### Calculated Young's modulus, bulk modulus and formation energy for crystals of two elements

We run PBE+D3(BJ) calculations in VASP on 15 crystals of two elements and collect their Young's modulus, bulk modulus and formation energy in the table below.

| crystal | structure | Young's modulus (GPa) | bulk modulus (GPa) | formation energy (eV/atom) |
|---|---|---|---|---|
| PI3 | R-3 | 17.8 | 8.30 | -0.3789 |
| AsI3 | P-31m | 18.0 | 12.87 | -0.5178 |
| SeS | C2 | 30.8 | 20.24 | -0.0053 |
| TeSe5 | C2 | 47.0 | 29.60 | 0.0030 |
| GaSe | R3m | 48.5 | 31.39 | -0.5573 |
| As2Se3 | C2/m | 61.4 | 34.22 | -0.1271 |
| SiS2 | P4_2/nmc | 52.8 | 35.73 | -0.7020 |
| BiTe | NiAs type | 26.0 | 49.25 | -0.0450 |
| InSe | NiAs type | 66.1 | 54.26 | -0.4246 |
| InSe | rock salt | 40.1 | 56.48 | -0.4541 |
| PtPb2 | I4/mmm | 32.1 | 56.64 | -0.0757 |
| BeTe | wurtzite | 103.0 | 61.76 | -0.2912 |
| PdPb2 | I4/mmm | 38.0 | 61.80 | -0.1453 |
| GaAs | wurtzite | 103.7 | 67.24 | -0.2958 |
| GaAs | zinc blende | 105.1 | 67.45 | -0.3088 |

Young's modulus goes up and down with no clear relation to formation energy in these crystals. Group the 3 crystals that contain tellurium together, and their mean formation energy comes to -0.1111 eV/atom. The rest come to -0.3327 eV/atom.